### Table: density and volume per atom of crystals of space group P-3m1 that contain phosphorus

The table lists the density and volume per atom of 12 crystals of space group P-3m1 that contain phosphorus, calculated with MACE-MPA-0 in MACE 0.3.16. Mean atomic masses are taken from the chemical formulas, not from the calculations.

| crystal | density (g/cm³) | volume per atom (Å³) | mean atomic mass (u) |
|---|---|---|---|
| Au3Bi2PS6 | 8.289 | 20.57 | 102.68 |
| FeMoP2 | 6.917 | 12.83 | 53.44 |
| NiMoP2 | 6.744 | 13.33 | 54.15 |
| Cu3Bi2PS6 | 6.195 | 18.58 | 69.33 |
| Y2PTe2O | 6.135 | 21.65 | 80.00 |
| Y2PTe2Se | 5.834 | 25.76 | 90.49 |
| Y2PTe2S | 5.554 | 24.72 | 82.67 |
| Ti4Al2PC | 3.990 | 15.00 | 36.05 |
| Al7InP8 | 3.396 | 16.86 | 34.47 |
| BaMg2P2 | 3.299 | 24.95 | 49.58 |
| LiPS2 | 2.496 | 16.97 | 25.51 |
| Mg3P2 | 2.287 | 19.58 | 26.97 |

- There is a positive tendency: where the density is higher, the mean atomic mass is usually higher.
- One exception is FeMoP2 compared with Y2PTe2Se. Its density of 6.917 g/cm³ exceeds the 5.834 g/cm³ of Y2PTe2Se, while its mean atomic mass of 53.44 u is lower than the 90.49 u of Y2PTe2Se.
- The volume per atom explains why Y2PTe2Se is the less dense of the two despite its heavier atoms: 25.76 Å³ for Y2PTe2Se, compared with 12.83 Å³ for FeMoP2.